The following table covers 7 crystals of space group P4/mmm and gives their minimum direct gaps as calculated with PBE in GPAW 26.7.0. Before these runs, PBEsol relaxes each crystal structure. The formula alone sets the mean atomic mass, so this column is not a calculated result.

```json
[
  {"crystal": "Cs3KIBrCl2", "mean atomic mass (u)": 89.4, "minimum direct gap (eV)": 4.205},
  {"crystal": "NaLaHf2O6", "mean atomic mass (u)": 61.5, "minimum direct gap (eV)": 3.742},
  {"crystal": "Rb2Zr2O5", "mean atomic mass (u)": 48.2, "minimum direct gap (eV)": 2.011},
  {"crystal": "NaLaZr2O6", "mean atomic mass (u)": 44.0, "minimum direct gap (eV)": 3.354},
  {"crystal": "Ca2HfGeO6", "mean atomic mass (u)": 42.7, "minimum direct gap (eV)": 2.774},
  {"crystal": "NaLaTi2O6", "mean atomic mass (u)": 35.4, "minimum direct gap (eV)": 2.219},
  {"crystal": "Sc5InN6", "mean atomic mass (u)": 35.3, "minimum direct gap (eV)": 0.157}
]
```

A higher mean atomic mass usually goes with a larger minimum direct gap in this set. The trend fails for Rb2Zr2O5 against Ca2HfGeO6: Rb2Zr2O5 leads in mean atomic mass (48.2 u against 42.7 u), but its minimum direct gap is smaller (2.011 eV against 2.774 eV).